### A look at maximum atomic spin moment and gap between filled and empty levels in bismuth-doped crystals

Here are 12 bismuth-doped crystals, with their maximum atomic spin moment and gap between filled and empty levels as calculated with HSE06@PBE using GPAW 26.7.0. Before these calculations, the crystal structures had been relaxed with PBEsol.

| crystal | crystal structure | defect | max. spin moment of an atom (μB) | gap between filled and empty levels (eV) |
|---|---|---|---|---|
| CaCl2 | Pnnm | Bi-doped, cell of 24 atoms | 0.324 | 1.71 |
| Zn2SeS | R3m | Bi-doped, cell of 28 atoms | 0.234 | 0.85 |
| Al2SeS | – | Bi-doped, sheet, cell of 32 atoms | 0.191 | 0.93 |
| ZrHfSi2O8 | I-4m2 | Bi-doped, cell of 36 atoms | 0.187 | 1.65 |
| ZrO2 | P4_2/nmc | Bi-doped, cell of 24 atoms | 0.176 | 0.81 |
| SnSiO4 | C222_1 | Bi-doped, cell of 24 atoms | 0.172 | 1.50 |
| In2Si2O7 | C2/m | Bi-doped, cell of 33 atoms | 0.170 | 1.35 |
| RbSn2P3O12 | R-3 | Bi-doped, cell of 36 atoms | 0.165 | 0.96 |
| Si3N4 | P31c | Bi-doped, cell of 28 atoms | 0.150 | 1.19 |
| Si2GeO6 | C2 | Bi-doped, cell of 36 atoms | 0.150 | 1.51 |
| HfSiO4 | F-43m | Bi-doped, cell of 24 atoms | 0.140 | 1.55 |
| GeSnS4 | I-4 | Bi-doped, cell of 30 atoms | 0.113 | 0.76 |

- Looking at gap between filled and empty levels alone, Bi-doped CaCl2 leads with 1.71 eV, and Bi-doped GeSnS4 trails with 0.76 eV.
- As for gap between filled and empty levels and maximum atomic spin moment, the table gives no sign that one tracks the other.
- The 3 crystals that contain sulfur have a mean gap between filled and empty levels of 0.85 eV, the others one of 1.36 eV.